Calculated mean nearest-neighbour distance, energy above the bulk and layer spacing of sheets that contain tungsten

Listed here are 12 sheets that contain tungsten with their mean nearest-neighbour distance, energy above the bulk and layer spacing. The values were calculated with MACE-MPA-0+D3(BJ), using MACE.

```
crystal	form	mean nearest-neighbour distance (Å)	energy above the bulk (J/m²)	layer spacing (Å)
WMoTe4	4 layers	2.7113	0.6	7.03
WTeSe	2 layers	2.6097	0.7	6.61
W2TeSe3	2 layers	2.5660	0.6	6.87
W2Mo2TeSe7	2 layers	2.5438	0.5	6.62
WSe2	4 layers	2.5404	0.5	6.60
WMoTeS3	2 layers	2.4547	0.5	6.56
W4Se3S5	2 layers	2.4394	0.5	6.22
W2MoSe2S4	2 layers	2.4331	0.5	6.26
W2SeS3	3 layers	2.4268	0.5	6.23
NbReWS6	2 layers	2.4115	0.6	6.05
W3MoS8	2 layers	2.4042	0.5	6.05
WMoS4	4 layers	2.4032	0.5	6.21
```

No crystal in the table exceeds the mean nearest-neighbour distance of WMoTe4, which is 2.7113 Å, and none falls below that of WMoS4, which is 2.4032 Å. A larger mean nearest-neighbour distance generally goes with a larger layer spacing in this table, with some exceptions. The tendency does not hold for NbReWS6 and WMoS4. With a mean nearest-neighbour distance of 2.4115 Å, NbReWS6 exceeds WMoS4 (2.4032 Å), while its layer spacing of 6.05 Å is smaller than the 6.21 Å of WMoS4.